## Density, band gap and volume per atom in crystals that contain oxygen

The density, band gap and volume per atom of 10 crystals that contain oxygen follow. They were calculated with the unnamed plane-wave code, using HISS. Unlike the other columns, the mean atomic mass follows from the formula.

| crystal | structure | density (g/cm³) | band gap (eV) | volume per atom (Å³) | mean atomic mass (u) |
|---|---|---|---|---|---|
| ZnGeO3 | R3c | 6.662 | 5.1 | 9.27 | 37 |
| Y2O3 | P-3m1 | 5.609 | 6.6 | 13.37 | 45 |
| VSnO4 | Cmmm | 6.085 | 4.0 | 10.63 | 39 |
| La4SnPb3O4 | I4mm | 7.884 | 0.0 | 23.87 | 113 |
| SiPb2O4 | I4/mmm | 9.242 | 2.6 | 13.00 | 72 |
| Y3ScO | Pm-3m | 4.612 | 0.0 | 23.60 | 66 |
| BeO | wurtzite | 3.072 | 11.0 | 6.76 | 13 |
| MgZnO2 | P3m1 | 4.319 | 4.5 | 11.70 | 30 |
| ZrTiV2O8 | P1 | 4.932 | 3.5 | 10.35 | 31 |
| LuScV2O8 | I-4m2 | 5.143 | 5.2 | 12.10 | 37 |

Of all entries, La4SnPb3O4 has the largest volume per atom: 23.87 Å³. At the other end is BeO, with 6.76 Å³. As a rule, the volume per atom is larger where the mean atomic mass is higher. The rule is not strict. Compare ZnGeO3 and MgZnO2. The mean atomic mass of ZnGeO3 is higher: 37 u against 30 u. But its volume per atom is smaller: 9.27 Å³ against 11.70 Å³. The calculations describe each crystal but not its preparation. Some of these crystals are purely theoretical.